# Data memo: Poisson's ratio and volume per atom of crystals that contain nickel

The table lists the Poisson's ratio and volume per atom of 9 crystals that contain nickel, calculated with PET-OMat-S in UPET.

| crystal | structure | Poisson's ratio | volume per atom (Å³) |
|---|---|---|---|
| CoNiB2 | P4/mmm | 0.415 | 7.79 |
| CoNi7 | Fm-3m | 0.290 | 10.77 |
| MnFeNi4Pd2 | P4/mmm | 0.291 | 12.45 |
| NiIr | P4/mmm | 0.298 | 12.72 |
| Ni3IrRu4 | Fmm2 | 0.310 | 12.90 |
| Ti4Ni4Si3Ge | Pm | 0.281 | 13.38 |
| Ti2NiMo | P4/mmm | 0.383 | 14.74 |
| NiPdSn2 | P-3m1 | 0.351 | 19.07 |
| ThNi | Pnma | 0.380 | 21.46 |

The Poisson's ratio is highest for CoNiB2, at 0.415, and lowest for Ti4Ni4Si3Ge, at 0.281. No clear relation between the volume per atom and the Poisson's ratio is apparent in these data.